**Results table: maximum atomic spin moment and band gap on the k-point mesh of crystals of space group Ama2**

For 10 crystals of space group Ama2, the maximum atomic spin moment and band gap on the k-point mesh were calculated in VASP 6.6.1 at the r2SCAN level and are listed below. Relaxation of the crystal structures had been carried out with PBE+U beforehand. Zero stands for any gap under 0.1 eV. The mean atomic mass is not a calculated result. It follows directly from the formula.

```
crystal      mean atomic mass (u)  max. spin moment of an atom (μB)  gap on the k-point mesh (eV)
VAuO2                        70.0                              1.84                          0.00
Cr2PbO4                      53.6                              2.91                          0.00
Ni2PbSb3O8                   58.4                              1.75                          0.00
RbV4O9                       30.9                              1.74                          0.24
Co2Ag2Ge2O7                  45.5                              2.62                          0.44
Mn2PbSb3O8                   57.9                              4.48                          0.57
Co2Ag2Si2O7                  38.6                              2.64                          1.07
Tl2Ni2Si2O7                  53.4                              1.71                          1.75
Na2Ni2Si2O7                  25.5                              1.70                          1.81
Na2Co2Si2O7                  25.5                              2.64                          2.04
```

The largest maximum atomic spin moment in the table belongs to Mn2PbSb3O8 (4.48 μB), the smallest to Na2Ni2Si2O7 (1.70 μB). No clear relation between mean atomic mass and maximum atomic spin moment shows up in this table. Of the crystals in the table, 3 contain nickel. Their mean maximum atomic spin moment is 1.72 μB, compared with 2.70 μB for the remainder.